None of the values below were measured. The surface energy, density of states near the Fermi level and work function of these 14 films with (11-20) faces that contain germanium were calculated with PBEsol in VASP.

| crystal | crystal structure | film | surface energy (J/m²) | DOS within 0.2 eV of the Fermi level (states/eV per atom) | work function (eV) |
|---|---|---|---|---|---|
| Co2NiSiGe(11-20) | P3m1 | 3.8 Å | 1.906 | 1.042 | 4.768 |
| Ti2SiGe(11-20) | P-6m2 | 5.2 Å | 1.813 | 0.922 | 3.878 |
| Ni2Pt2SiGe(11-20) | P3m1 | 3.9 Å | 1.768 | 0.678 | 5.054 |
| Ni3Ge2(11-20) | P-6m2 | 3.9 Å | 1.445 | 0.886 | 4.790 |
| Si5GeC2(11-20) | R3m | 4.9 Å | 1.132 | 0.279 | 4.904 |
| LaAl2Ge2(11-20) | P-3m1 | 6.4 Å | 0.984 | 0.339 | 3.689 |
| Si4GeC(11-20) | P3m1 | 7.2 Å | 0.936 | 0.242 | 4.826 |
| Al2Ga2PdGe(11-20) | R3m | 6.4 Å | 0.935 | 0.403 | 4.434 |
| Si3Ge3C2(11-20) | P3m1 | 5.0 Å | 0.777 | 0.413 | 4.828 |
| Si3Ge5C2(11-20) | R3m | 7.2 Å | 0.764 | 0.298 | 4.708 |
| ZnGeAsP(11-20) | R3m | 5.9 Å | 0.748 | 0.287 | 5.235 |
| Ge7C(11-20) | P3m1 | 5.7 Å | 0.573 | 0.210 | 4.602 |
| Ge4SnC(11-20) | P3m1 | 7.7 Å | 0.456 | 0.332 | 4.250 |
| Ge3C(11-20) | P3m1 | 3.6 Å | 0.445 | 0.175 | 4.427 |

Looking at surface energy alone, Co2NiSiGe(11-20) leads with 1.906 J/m², and Ge3C(11-20) trails with 0.445 J/m². As a rule, surface energy and density of states near the Fermi level rise together in this table. Si5GeC2(11-20) and Si3Ge3C2(11-20) go against this tendency. Si5GeC2(11-20) has the higher surface energy (1.132 J/m² against 0.777 J/m²), yet its density of states near the Fermi level is lower than that of Si3Ge3C2(11-20): 0.279 states/eV per atom compared with 0.413 states/eV per atom. Also at odds with the tendency are Si4GeC(11-20) and Ge4SnC(11-20). Of the two, Si4GeC(11-20) has the higher surface energy, at 0.936 J/m² against 0.456 J/m² for Ge4SnC(11-20), and yet its density of states near the Fermi level of 0.242 states/eV per atom is lower than the 0.332 states/eV per atom of Ge4SnC(11-20). The 3 crystals that contain nickel have a mean surface energy of 1.706 J/m², the others one of 0.869 J/m².